Values of mean nearest-neighbour distance and ionisation energy are given for 11 films with (100) faces that contain antimony. All were calculated with r2SCAN in VASP.

```
crystal          crystal structure    film  mean nearest-neighbour distance (Å)  ionisation energy (eV)
MgSb2O6(100)              P4_2/mnm   9.5 Å                                1.959                   8.596
LaZnSbO(100)                P4/nmm   4.2 Å                                2.419                   3.683
Al2InSbAs2(100)               Imm2   4.2 Å                                2.462                   5.362
Al2GaSb2As(100)               Imm2   8.6 Å                                2.515                   5.187
Al4InSb4P(100)                 I-4   9.6 Å                                2.592                   5.076
AlGa2Sb3(100)                I-4m2   8.8 Å                                2.650                   4.880
Al2InSb3(100)                 Imm2   6.7 Å                                2.693                   5.045
BaCdSbF(100)                P4/nmm   6.8 Å                                2.696                   3.284
CdSb2(100)                  Pna2_1  22.7 Å                                2.808                   4.590
NaZnSb(100)                 P4/nmm  11.0 Å                                2.836                   3.689
KCdSb(100)                  P4/nmm  14.4 Å                                3.111                   3.330
```

The ionisation energy is highest for MgSb2O6(100) (8.596 eV) and lowest for BaCdSbF(100) (3.284 eV). Crystals with a larger mean nearest-neighbour distance tend to have a lower ionisation energy. Against the trend, Al2InSb3(100), although its mean nearest-neighbour distance (2.693 Å) is larger than that of LaZnSbO(100) (2.419 Å), has an ionisation energy of 5.045 eV, which is higher than the 3.683 eV of LaZnSbO(100). Among the 3 crystals that contain cadmium, the ionisation energy averages 3.735 eV. The other crystals average 5.190 eV.